We ran r2SCAN+rVV10 calculations in the unnamed code on 15 crystals of space group P3m1 and collected their band gap, density and volume per atom in the table below. Unlike the other columns, the mean atomic mass is simply worked out from the formula.

```json
[
  {"crystal": "Al3NiAg", "band gap (eV)": 0.00, "density (g/cm³)": 5.35, "volume per atom (Å³)": 15.357, "mean atomic mass (u)": 49.50},
  {"crystal": "Sc4In2Sb3N3", "band gap (eV)": 0.00, "density (g/cm³)": 5.28, "volume per atom (Å³)": 21.404, "mean atomic mass (u)": 68.06},
  {"crystal": "TaSi3Ge2C2", "band gap (eV)": 0.00, "density (g/cm³)": 6.09, "volume per atom (Å³)": 14.810, "mean atomic mass (u)": 54.31},
  {"crystal": "Ga5SbTe7Se2", "band gap (eV)": 0.00, "density (g/cm³)": 6.30, "volume per atom (Å³)": 26.748, "mean atomic mass (u)": 101.43},
  {"crystal": "Pt2TeSe2S", "band gap (eV)": 0.00, "density (g/cm³)": 9.11, "volume per atom (Å³)": 21.500, "mean atomic mass (u)": 117.96},
  {"crystal": "ScInGeS", "band gap (eV)": 0.00, "density (g/cm³)": 4.43, "volume per atom (Å³)": 24.775, "mean atomic mass (u)": 66.12},
  {"crystal": "HfNbV2N4", "band gap (eV)": 0.00, "density (g/cm³)": 9.11, "volume per atom (Å³)": 9.779, "mean atomic mass (u)": 53.66},
  {"crystal": "In3NiAg", "band gap (eV)": 0.00, "density (g/cm³)": 8.69, "volume per atom (Å³)": 19.522, "mean atomic mass (u)": 102.20},
  {"crystal": "TiSnSe2S2", "band gap (eV)": 0.33, "density (g/cm³)": 4.71, "volume per atom (Å³)": 22.813, "mean atomic mass (u)": 64.77},
  {"crystal": "Zn5CdTe3Se3", "band gap (eV)": 0.52, "density (g/cm³)": 5.59, "volume per atom (Å³)": 26.193, "mean atomic mass (u)": 88.25},
  {"crystal": "ZrHf2Se5S", "band gap (eV)": 0.64, "density (g/cm³)": 6.49, "volume per atom (Å³)": 24.864, "mean atomic mass (u)": 97.24},
  {"crystal": "ScGe2SbS5", "band gap (eV)": 0.86, "density (g/cm³)": 4.10, "volume per atom (Å³)": 21.232, "mean atomic mass (u)": 52.48},
  {"crystal": "W2TeSe3", "band gap (eV)": 0.96, "density (g/cm³)": 9.29, "volume per atom (Å³)": 21.814, "mean atomic mass (u)": 122.03},
  {"crystal": "TiSi5C6", "band gap (eV)": 1.16, "density (g/cm³)": 3.35, "volume per atom (Å³)": 10.742, "mean atomic mass (u)": 21.70},
  {"crystal": "Sn4SeS7", "band gap (eV)": 1.61, "density (g/cm³)": 4.58, "volume per atom (Å³)": 23.515, "mean atomic mass (u)": 64.85}
]
```

Crystals with a higher mean atomic mass tend to have a higher density as well, though this is a tendency and not a strict rule. An exception to watch for is Zn5CdTe3Se3. Its mean atomic mass of 88.25 u is above the 53.66 u of HfNbV2N4, and still its density (5.59 g/cm³) is lower than that of HfNbV2N4 (9.11 g/cm³).

The volume per atom of Zn5CdTe3Se3 is 26.193 Å³, against 9.779 Å³ for HfNbV2N4. That is why Zn5CdTe3Se3 is the less dense of the two even though its atoms are heavier, as density is mean atomic mass divided by volume per atom. The highest density belongs to W2TeSe3, with 9.29 g/cm³, and the lowest density to TiSi5C6, with 3.35 g/cm³.